# Calculated net spin moment per atom outside the frozen 4f shells and formation energy of crystals that contain bismuth

For 6 crystals that contain bismuth, the net spin moment per atom outside the frozen 4f shells and formation energy listed here were calculated with PBE, using VASP 6.6.1. Unlike the other columns, the mean atomic mass comes from the formula, not from the calculations.

<table>
<tr><th>crystal</th><th>net moment per atom, without frozen 4f (μB)</th><th>mean atomic mass (u)</th><th>formation energy (eV/atom)</th></tr>
<tr><td>Nd3MnBi5 (P6_3/mcm)</td><td>0.38</td><td>170.28</td><td>−0.537</td></tr>
<tr><td>Tb5MnBi3 (P6_3/mcm)</td><td>0.34</td><td>164.06</td><td>−0.482</td></tr>
<tr><td>Ho3Ni4Bi8 (Pbam)</td><td>0.00</td><td>160.09</td><td>−0.329</td></tr>
<tr><td>Tb12FeCoBi4 (Pm)</td><td>0.01</td><td>158.77</td><td>−0.442</td></tr>
<tr><td>SmTb4Mn2Bi (I4/mcm)</td><td>0.56</td><td>138.12</td><td>−0.138</td></tr>
<tr><td>PrNi2Bi2 (P4/nmm)</td><td>0.00</td><td>135.25</td><td>−0.340</td></tr>
</table>

Broadly, the mean atomic mass and the formation energy move in opposite directions, with some exceptions. One exception is Ho3Ni4Bi8: its mean atomic mass is higher than that of Tb12FeCoBi4 (160.09 u against 158.77 u), yet its formation energy, −0.329 eV/atom, is higher than that of Tb12FeCoBi4, −0.442 eV/atom. Of the crystals listed, SmTb4Mn2Bi has the highest formation energy, −0.138 eV/atom, and Nd3MnBi5 the lowest, −0.537 eV/atom.